Computed density of states near the Fermi level and change in volume per atom across point defects in crystals that contain silicon

Listed here are 14 point defects in crystals that contain silicon with their density of states near the Fermi level and change in volume per atom, each obtained from an r2SCAN calculation in VASP.

| crystal | crystal structure | defect | DOS within 0.4 eV of the Fermi level (states/eV per atom) | change in volume (%) |
|---|---|---|---|---|
| W3Si5Ge | Fmm2 | 20% In | 0.3 | 7.6 |
| SiC | Pm | O-doped, cell of 24 atoms | 0.1 | 4.1 |
| Si7C | R3 | Al-doped, cell of 32 atoms | 0.1 | 3.6 |
| Si4GeSn2C5 | P3m1 | 6.25% Bi | 0.1 | 3.0 |
| TiCoNiSi6 | P3m1 | 16.7% Ga | 0.3 | 2.7 |
| TaSi2 | P6_222 | In-doped, cell of 27 atoms | 0.3 | 2.5 |
| Ti2SiGe | Pmma | 12.5% Sb | 0.5 | 1.8 |
| TiTa2Si3Ge3 | C2 | 16.7% Hf | 0.3 | 1.1 |
| TaSiC2 | P3m1 | 8.33% In | 0.2 | 0.7 |
| W3MoSi8 | Cmmm | Al-doped, cell of 24 atoms | 0.2 | 0.6 |
| Si3GeC2 | Cm | Al-doped, cell of 24 atoms | 0.1 | 0.6 |
| Si2Ge5Sn | P3m1 | Sb-doped, cell of 32 atoms | 0.2 | 0.2 |
| SiGeSn | P3m1 | Tl-doped, cell of 24 atoms | 0.1 | 0.1 |
| Si5Sn3 | P3m1 | 16.7% Al | 0.2 | -2.6 |

Among these crystals, W3Si5Ge with 20% In has the largest change in volume per atom (7.6 %) and Si5Sn3 with 16.7% Al the smallest (-2.6 %). No clear connection between density of states near the Fermi level and change in volume per atom appears in these results. On average, the change in volume per atom comes to 0.2 % for the 4 crystals that contain tin, against 2.5 % for the rest.